This table records the volume per atom and density calculated for 10 crystals of space group P3m1. VASP was used with PBE throughout. The mean atomic mass in the table was not a result of the calculations but followed from the formula.

```
crystal      mean atomic mass (u)  volume per atom (Å³)  density (g/cm³)
Ta2NbVC2                       88                 13.32             11.0
ZrTiTaN3                       60                 10.84              9.2
Nb4Mo2C3N3                     53                 10.67              8.3
TaSiC2                         58                 12.42              7.8
NbVC                           52                 12.59              6.8
GaAuSe2                       106                 26.81              6.6
TiNb3SiC3                      49                 12.39              6.5
Cd2HgTe2Se                    127                 34.30              6.1
AlGa2Sb2As                     81                 28.04              4.8
Al4B4Sb5As3                    62                 21.82              4.7
```

The volume per atom ranged from 10.67 Å³ for Nb4Mo2C3N3 to 34.30 Å³ for Cd2HgTe2Se. Where the mean atomic mass was higher, the volume per atom was usually larger too. The tendency did not hold for ZrTiTaN3 and NbVC. ZrTiTaN3 had a mean atomic mass of 60 u and a volume per atom of 10.84 Å³, while NbVC had 52 u and 12.59 Å³, so the higher mean atomic mass came with the smaller volume per atom.